### Computed mean nearest-neighbour distance and density across crystals of space group P4/mmm that contain antimony

Calculations with SIESTA 5.4.2 at the LDA level have now been completed for 10 crystals of space group P4/mmm that contain antimony, and the table gives their mean nearest-neighbour distance and density. The column of mean atomic masses follows from each formula and needs no calculation.

| crystal | mean nearest-neighbour distance (Å) | mean atomic mass (u) | density (g/cm³) |
|---|---|---|---|
| Ba2GaSbO6 | 2.137 | 56.21 | 7.188 |
| Li6BiSb | 2.801 | 46.55 | 4.532 |
| Ni4CuAgSb2 | 2.560 | 81.21 | 10.093 |
| InSb2BrO4 | 2.324 | 62.78 | 6.801 |
| SrHfSb6 | 3.180 | 124.58 | 7.963 |
| AgSbSe2 | 2.786 | 96.89 | 7.095 |
| SbHF2 | 2.108 | 40.19 | 3.455 |
| SrHfBiSb5 | 3.207 | 135.49 | 8.492 |
| CaMg2SbN | 2.392 | 44.89 | 4.169 |
| GaInSb2 | 2.929 | 107.02 | 7.033 |

Crystals with a larger mean nearest-neighbour distance mostly have a higher mean atomic mass as well, though not in every case. The trend does not hold for Li6BiSb and Ni4CuAgSb2. Although Li6BiSb has the larger mean nearest-neighbour distance (2.801 Å against 2.560 Å), its mean atomic mass is lower: 46.55 u against 81.21 u. The largest mean nearest-neighbour distance in the table belongs to SrHfBiSb5, at 3.207 Å, and the smallest to SbHF2, at 2.108 Å. Although Li6BiSb and AgSbSe2 have nearly the same mean nearest-neighbour distance (2.801 Å and 2.786 Å), their mean atomic masses differ clearly, at 46.55 u and 96.89 u. Some of these crystals exist only on paper, and calculations like these do not tell whether all of them can be made.